### On the band gap and electron affinity of films that contain selenium

For 15 films that contain selenium, the band gap and electron affinity were calculated with PBE using VASP, and the results are given in the following table. Prior to these calculations, PBEsol had been used to relax the crystal structures.

| crystal | crystal structure | film | band gap (eV) | electron affinity (eV) |
|---|---|---|---|---|
| SnPbSeS(11-20) | R3m | 4.2 Å | 1.3 | 3.309 |
| Zn2SeS(11-20) | R3m | 7.8 Å | 2.2 | 3.593 |
| GeSnSeS(11-20) | R3m | 8.0 Å | 0.8 | 3.880 |
| GePb4Te4Se(11-20) | R3m | 8.8 Å | 0.8 | 3.900 |
| AlTlSeS(11-20) | R3m | 3.7 Å | 1.8 | 3.984 |
| Ge2SnSe3(11-20) | P3m1 | 8.0 Å | 0.7 | 4.013 |
| GaCuSeS(010) | Cc | 11.5 Å | 1.1 | 4.109 |
| Cd2TeSe(11-20) | R3m | 11.1 Å | 1.2 | 4.144 |
| ZnSe2(110) | Pa-3 | 8.8 Å | 0.9 | 4.228 |
| Sn3Se2S(10-10) | P-3m1 | 7.2 Å | 0.7 | 4.254 |
| Ag8SeO3(111) | – | 11 Å, Se at the surface | 0.7 | 4.375 |
| CuAgSnSe3(010) | Cm | 4.1 Å | 0.6 | 4.470 |
| LiAsSe2(010) | Cc | 13.5 Å | 0.6 | 4.530 |
| Zr3Se2O4(001) | – | 8 Å, Se at the surface | 0.8 | 4.991 |
| ZrHfSe4(100) | I-4m2 | 10.5 Å | 0.5 | 5.215 |

No crystal in the table exceeded ZrHfSe4(100) in electron affinity (5.215 eV), and none fell below SnPbSeS(11-20) (3.309 eV). Crystals with a larger band gap tended to have a smaller electron affinity. Compared with GeSnSeS(11-20), Cd2TeSe(11-20) had a larger band gap, 1.2 eV against 0.8 eV, and yet a larger electron affinity, 4.144 eV against 3.880 eV, contrary to the tendency. The tendency was likewise broken by GaCuSeS(010) relative to GePb4Te4Se(11-20). With 1.1 eV, the band gap of GaCuSeS(010) was larger than the 0.8 eV of GePb4Te4Se(11-20), whereas the electron affinity of GaCuSeS(010) was larger, at 4.109 eV compared with 3.900 eV.